Below are the density and volume per atom of 17 crystals that contain zirconium. None of these numbers are measured. They come from PET-OMAD-S+D3(BJ) calculations done in UPET 0.3.1. The average atomic mass is just a consequence of the composition, so it is not an output of the calculations.

```
crystal	structure	density (g/cm³)	volume per atom (Å³)	mean atomic mass (u)
ZrSi7C8	Pm	3.68	10.84	24
ZrSi5C6	P31m	3.83	10.97	25
ZrSiC2	P6_3mc	4.60	12.94	36
Zr2HfTiO8	Cmm2	6.27	11.84	45
BaSrZrTiO6	Pmm2	5.88	12.98	46
ZrHf2SiO8	Amm2	8.06	10.37	50
ZrHf2TiO8	Amm2	8.27	10.44	52
ZrHfO4	Pca2_1	8.49	10.88	56
Ba4ZrTiSn2O12	I4/mmm	6.86	13.52	56
BaZr2PbO6	Amm2	7.26	14.26	62
ZrTiPb2O6	P4mm	8.26	13.05	65
PbZrO3	Amm2	8.14	14.13	69
Zr3HfSi4Se4	I4mm	7.09	17.19	73
ZrPbN2	P3m1	7.29	18.58	82
ZrSe2	P4_2/nmc	6.14	22.48	83
Zr3HfPb4S12	Pm	6.47	21.38	83
ZrHfPb2S6	Pmc2_1	6.82	21.35	88
```

The volume per atom is largest for ZrSe2, with 22.48 Å³, and smallest for ZrHf2SiO8, with 10.37 Å³. If you compare volumes per atom and mean atomic masses, the crystals with the larger volumes per atom mostly also have the higher mean atomic masses.

ZrSi5C6 goes against this. Its volume per atom is larger than that of ZrHf2SiO8 (10.97 Å³ against 10.37 Å³), yet its mean atomic mass is lower (25 u against 50 u). The 9 crystals that contain oxygen have a mean volume per atom of 12.39 Å³, while the rest average 16.97 Å³. ZrSi7C8 and ZrHfO4 have nearly the same volume per atom (10.84 Å³ and 10.88 Å³), but their mean atomic masses differ clearly, at 24 u and 56 u.